Computed maximum atomic spin moment and density of crystals that contain chromium

The table lists maximum atomic spin moment and density for 10 crystals that contain chromium, calculated at the PBEsol level with Quantum ESPRESSO.

```
crystal            max. spin moment of an atom (μB)  density (g/cm³)
MgCr2Se4 (spinel)                              2.83             4.94
Li2CrCoO4 (C2/m)                               2.21             4.78
TiCrO4 (Cmmm)                                  1.69             4.59
LiCr4AsO8 (I-4m2)                              2.25             4.77
CrO2 (fluorite)                                1.87             5.53
MgCrPBr (Pmm2)                                 3.21             3.19
TiCrN2 (Fd-3m)                                 1.96             5.97
CsRbKCrF6 (F-43m)                              2.35             4.04
Cr3TlB4 (Pmmm)                                 0.32             8.65
BaCrS2 (P4/nmm)                                3.07             4.56
```

Among these crystals, the highest density belongs to Cr3TlB4 and the lowest density to MgCrPBr. Crystals with a higher density mostly have a smaller maximum atomic spin moment, though not without exception. Compare MgCr2Se4 with TiCrO4: the density is 4.94 g/cm³ against 4.59 g/cm³, while the maximum atomic spin moment is 2.83 μB against 1.69 μB, so the maximum atomic spin moment of MgCr2Se4 is larger despite its higher density. With densities of 4.59 g/cm³ and 4.56 g/cm³, TiCrO4 and BaCrS2 are almost alike in density, yet their maximum atomic spin moments differ clearly: 1.69 μB against 3.07 μB.